# Data set: bulk modulus, transverse speed of sound, formation energy and longitudinal speed of sound of crystals that contain silver

This data set contains 7 crystals that contain silver. For each, UPET with PET-OMat-S provides the calculated bulk modulus, transverse speed of sound, formation energy and longitudinal speed of sound.

```
crystal      structure  bulk modulus (GPa)  transverse speed of sound (km/s)  formation energy (eV/atom)  longitudinal speed of sound (km/s)
In3AgAs2Te2      P-4m2                41.4                              1.82                       -0.26                                 3.5
AgSe3            Im-3m                72.0                              1.55                        0.05                                 3.7
Al2CuAg2           R3m                96.5                              2.24                       -0.03                                 4.5
TiAl2Ag          P-6m2               107.9                              3.25                       -0.21                                 5.9
Ni2AgAu           C2/m               144.7                              2.00                        0.21                                 4.1
Cu2AgRh           P3m1               144.8                              2.22                        0.13                                 4.6
Co4Ag               C2               149.2                              2.18                        0.25                                 4.8
```

A higher bulk modulus generally goes with a higher formation energy in this table. TiAl2Ag and AgSe3 run against this tendency: TiAl2Ag has the higher bulk modulus (107.9 GPa against 72.0 GPa), yet its formation energy is lower (-0.21 eV/atom against 0.05 eV/atom). Co4Ag has the highest bulk modulus in the table, at 149.2 GPa, and In3AgAs2Te2 has the lowest, at 41.4 GPa.